Calculated values: volume per atom and band gap on the k-point mesh of crystals of space group R-3

The table below lists volume per atom and band gap on the k-point mesh for 16 crystals of space group R-3, calculated with PBE+U in VASP 6.6.1. A gap below 0.1 eV counts as zero.

| crystal | volume per atom (Å³) | gap on the k-point mesh (eV) |
|---|---|---|
| BaEu2Au2 | 34.4 | 0.00 |
| CrPtB2O6 | 9.6 | 0.00 |
| K6V6NiO14 | 13.2 | 0.00 |
| Sr2NiB6O12 | 11.0 | 4.75 |
| ZrNiO3 | 11.7 | 4.03 |
| ErNi6AgO8 | 11.4 | 1.14 |
| Ni3PdF8 | 11.1 | 1.43 |
| Mn3NiO7 | 11.3 | 1.67 |
| Ca2NiB6O12 | 10.4 | 4.68 |
| RbV3O6F | 12.1 | 1.35 |
| VFeO3 | 10.6 | 1.28 |
| Mn3Ni4AgO12 | 9.9 | 0.00 |
| EuPt5Bi | 19.8 | 0.00 |
| Ca6Co3RhO12 | 12.0 | 0.26 |
| KCr7O12 | 10.3 | 0.00 |
| Ba2NiB6O12 | 11.8 | 4.76 |

Knowing the band gap on the k-point mesh of a crystal here tells you little about its volume per atom.